The table lists 8 crystals of two elements with their Fermi velocity and density of states near the Fermi level. All values were calculated with revPBE in VASP 6.6.1. The crystal structures were relaxed beforehand with another method, PBEsol.

```
crystal  structure  mean Fermi velocity (×10⁵ m/s)  DOS within 0.2 eV of the Fermi level (states/eV per atom)
Fe2Ni    CdI2 type                            2.68                                                        1.2
CoSi2     fluorite                            7.51                                                        0.3
FeCo2        P-3m1                            3.07                                                        1.0
PtRh        P4/mmm                            3.93                                                        1.7
Cu3Si       I4/mmm                            8.95                                                        0.2
ZrN      rock salt                           10.36                                                        0.3
MnCo3         R-3m                            2.95                                                        1.1
TaC      rock salt                            9.67                                                        0.3
```

Of all crystals in the table, PtRh has the highest density of states near the Fermi level and Cu3Si the lowest. The density of states near the Fermi level and the Fermi velocity tend to move in opposite directions. A higher density of states near the Fermi level usually comes with a lower Fermi velocity. PtRh and MnCo3 go against this. PtRh has a higher density of states near the Fermi level (1.7 states/eV per atom against 1.1 states/eV per atom), yet its Fermi velocity is higher (3.93 ×10⁵ m/s against 2.95 ×10⁵ m/s).